# Lattice parameter a and elastic constant C44 for a set of crystals with the rock-salt structure

The unnamed code was used to compute the lattice parameter a and elastic constant C44 of 9 crystals with the rock-salt structure with PBEsol. The table collects the results.

| crystal | a (Å) | C44 (GPa) |
|---|---|---|
| TaAs | 5.2053 | 11.3 |
| CeS | 5.6027 | 29.0 |
| MnS | 4.9566 | 34.9 |
| PbS | 5.9018 | 19.9 |
| LaS | 5.8057 | 23.4 |
| PbSe | 6.1016 | 17.6 |
| TaP | 5.0129 | 37.7 |
| YS | 5.4599 | 23.8 |
| TaN | 4.3757 | 64.1 |

At the top for lattice parameter a stands PbSe, with 6.1016 Å. At the bottom stands TaN, with 4.3757 Å. Crystals with a higher elastic constant C44 mostly have a smaller lattice parameter a. The rule is not strict, though. LaS and TaAs go against the trend. The elastic constant C44 is 23.4 GPa for LaS and 11.3 GPa for TaAs. But the lattice parameter a is 5.8057 Å for LaS and 5.2053 Å for TaAs, so it is larger for LaS.